### Band gap, mean nearest-neighbour distance and effective electron mass for a set of crystals that contain scandium

Each row holds one of 7 crystals that contain scandium, together with its band gap, mean nearest-neighbour distance and effective electron mass. The values come from rev-vdW-DF2 calculations run in CP2K 2026.2.

```
crystal      structure  band gap (eV)  mean nearest-neighbour distance (Å)  electron mass (mₑ)
ScInN2            Cmmm          0.916                                 2.25               0.169
ScInN2            P3m1          1.348                                 2.12               0.199
ScGaO3             R3m          1.914                                 2.04               0.272
ScAl4GaN6           Cm          3.525                                 1.92               0.313
Sc2GeTe2Se2       Imm2          0.356                                 2.72               0.429
Sc3InO6             Pm          2.583                                 2.06               0.532
ScAlO3             R3m          4.028                                 1.92               1.601
```

Of all entries, ScAlO3 has the largest band gap (4.028 eV) and Sc2GeTe2Se2 the smallest (0.356 eV). Sorting by band gap brings out a trend: the mean nearest-neighbour distance is mostly smaller where the band gap is larger, even if not in every case.

Against this tendency, Sc3InO6 has a larger band gap than ScGaO3 (2.583 eV against 1.914 eV) but a larger mean nearest-neighbour distance (2.06 Å against 2.04 Å). Of the entries, 3 contain oxygen. Their mean band gap is 2.842 eV, while the remaining crystals average 1.536 eV.